I computed the band gaps for 10 crystals that contain selenium with LDA, using CP2K, and collect the results in the following table. I did not relax the structures again, as this had been done beforehand with r2SCAN+D3(BJ). I obtained the mean atomic mass from the formula of each crystal, not from the calculations.

```
crystal       structure  mean atomic mass (u)  band gap (eV)
Ga2In2TeSe3        P3m1                  91.7          0.000
GaSbTeSe2          C2/m                  95.4          0.000
GaInTeSe2           R3m                  94.0          0.000
In2Se3            P-3m1                  93.3          0.000
Ga2TeSe          P6_3mc                  86.5          0.358
ScSiSe3             R-3                  62.0          1.126
AgBiP2Se6           R-3                  85.3          1.111
ZrTi2Sn2Se10       C2/m                  80.9          0.000
Mo2Se3S            P2/m                  76.8          0.743
AlIn3Se4             P1                  85.9          1.062
```

Crystals with a higher mean atomic mass mostly have a smaller band gap. The tendency does not hold for Ga2TeSe and ZrTi2Sn2Se10: although the mean atomic mass of Ga2TeSe (86.5 u) is higher than that of ZrTi2Sn2Se10 (80.9 u), the band gap of Ga2TeSe (0.358 eV) is larger than that of ZrTi2Sn2Se10 (0.000 eV).

For Ga2TeSe the mean atomic mass is 86.5 u, for AgBiP2Se6 it is 85.3 u, nearly the same value. The band gap, in contrast, is 0.358 eV for Ga2TeSe and 1.111 eV for AgBiP2Se6. The mean band gap is 0.089 eV among the 4 crystals that contain tellurium and 0.674 eV among the others.

I keep in mind that LDA usually gives band gaps smaller than those measured.